## Computed Young's modulus, Debye temperature, density and volume per atom for a set of crystals of space group Cmcm

Each of the 11 crystals of space group Cmcm in this table has its Young's modulus, Debye temperature, density and volume per atom from a SevenNet-l3i5 calculation run in SevenNet 0.13.0.

| crystal | Young's modulus (GPa) | elastic Debye temperature (K) | density (g/cm³) | volume per atom (Å³) |
|---|---|---|---|---|
| YBiSeO2 | 56.54 | 212.90 | 7.234 | 18.77 |
| YAlGa | 59.60 | 257.07 | 4.909 | 20.93 |
| ThFeSe3 | 92.52 | 245.23 | 8.489 | 20.53 |
| Fe2Ni | 107.98 | 323.76 | 8.141 | 11.58 |
| Hf3Co2Ge3 | 118.85 | 261.26 | 11.144 | 16.23 |
| HfCo2SiGe | 128.57 | 309.87 | 9.464 | 13.93 |
| CaHf2O5 | 145.36 | 387.90 | 6.728 | 14.72 |
| ZrSi | 158.80 | 424.98 | 5.552 | 17.84 |
| ZnGe2O5 | 162.29 | 501.27 | 5.389 | 11.19 |
| MgHf2O5 | 166.79 | 418.44 | 7.107 | 13.47 |
| YSc2In2N5 | 236.83 | 550.78 | 6.177 | 12.86 |

YBiSeO2 has the lowest Young's modulus in the set, 56.54 GPa, while that of YSc2In2N5 is the highest, at 236.83 GPa. As a rule, though not without exceptions, the Debye temperature is higher where the Young's modulus is higher. One pair that goes against it is ThFeSe3 and YAlGa. Although ThFeSe3 has the higher Young's modulus, 92.52 GPa compared with 59.60 GPa, its Debye temperature of 245.23 K is lower than the 257.07 K of YAlGa.